**Table: band gap and ionisation energy of films that contain germanium**

For 11 films that contain germanium, the band gap and ionisation energy were calculated with PW91 using VASP, and the results are collected in the table below. Before these calculations, all structures were relaxed using PBEsol.

```json
[
  {"crystal": "Sr2Ca2SiGe(100)", "crystal structure": "Pmn2_1", "film": "9.8 Å", "band gap (eV)": 0.254, "ionisation energy (eV)": 2.9},
  {"crystal": "Si3GeC2(110)", "crystal structure": "C222_1", "film": "9.1 Å", "band gap (eV)": 0.441, "ionisation energy (eV)": 4.7},
  {"crystal": "Ge2SnTe2Se(010)", "crystal structure": "Cm", "film": "4.2 Å", "band gap (eV)": 0.502, "ionisation energy (eV)": 4.5},
  {"crystal": "TaGe2Sb(11-20)", "crystal structure": "R3m", "film": "3.7 Å", "band gap (eV)": 0.509, "ionisation energy (eV)": 4.9},
  {"crystal": "Sc2GeTe2Se2(010)", "crystal structure": "Imm2", "film": "8.5 Å", "band gap (eV)": 0.560, "ionisation energy (eV)": 4.8},
  {"crystal": "SiGeSn2(11-20)", "crystal structure": "R3m", "film": "8.5 Å, H-capped", "band gap (eV)": 0.742, "ionisation energy (eV)": 4.6},
  {"crystal": "SiGe3(11-20)", "crystal structure": "P3m1", "film": "11.9 Å, H-capped", "band gap (eV)": 0.925, "ionisation energy (eV)": 4.5},
  {"crystal": "GeSnO4(010)", "crystal structure": "P2_1/c", "film": "9.3 Å", "band gap (eV)": 1.788, "ionisation energy (eV)": 8.2},
  {"crystal": "Si3Ge(11-20)", "crystal structure": "R3m", "film": "3.9 Å, H-capped", "band gap (eV)": 2.139, "ionisation energy (eV)": 5.1},
  {"crystal": "SiGe(110)", "crystal structure": "zinc blende", "film": "3.9 Å, H-capped", "band gap (eV)": 2.174, "ionisation energy (eV)": 5.1},
  {"crystal": "Cs2GeCl6(111)", "crystal structure": "Fm-3m", "film": "17.7 Å", "band gap (eV)": 2.308, "ionisation energy (eV)": 6.6}
]
```

At the top of the range for band gap is Cs2GeCl6(111), with 2.308 eV. At the bottom is Sr2Ca2SiGe(100), with 0.254 eV. The band gap and the ionisation energy broadly move together. A crystal with a larger band gap will usually have a higher ionisation energy, though not always. SiGe3(11-20) and TaGe2Sb(11-20) go against this tendency. The band gap is larger for SiGe3(11-20) (0.925 eV) than for TaGe2Sb(11-20) (0.509 eV), whereas the ionisation energy of SiGe3(11-20), 4.5 eV, is lower than that of TaGe2Sb(11-20), 4.9 eV.